Density of states near the Fermi level, change in volume per atom and distance to the site's neighbours of selected point defects in crystals that contain tin

For 6 point defects in crystals that contain tin, the density of states near the Fermi level, change in volume per atom and distance to the site's neighbours given below were computed with the unnamed code at the r2SCAN+D3(BJ)-ATM level.

| crystal | crystal structure | defect | DOS within 0.4 eV of the Fermi level (states/eV per atom) | change in volume (%) | mean distance to neighbours (Å) |
|---|---|---|---|---|---|
| Si2GeSnC2 | Imm2 | Ga-doped, cell of 30 atoms | 0.1 | 0.80 | 2.0098 |
| Si5Ge2SnC4 | P3m1 | 5% Ga | 0.1 | 0.57 | 2.1171 |
| SnO | P4/nmm | 12.5% H, −0.75% biaxial strain in the (001) plane | 0.2 | -1.78 | 2.2801 |
| Sn4As3P | Pm-3m | Al-doped, cell of 32 atoms | 0.3 | -1.58 | 2.7021 |
| AuSn | NiAs type | Pd-doped, cell of 32 atoms | 0.3 | -0.80 | 2.7824 |
| Re3SnTe4S4 | R3m | Bi-doped, cell of 48 atoms | 0.4 | 0.59 | 2.8914 |

Among the crystals considered, Ga-doped Si2GeSnC2 has the largest change in volume per atom (0.80 %), while SnO with 12.5% H has the smallest (-1.78 %). Within this table, no clear relation between the distance to the site's neighbours and the change in volume per atom is apparent.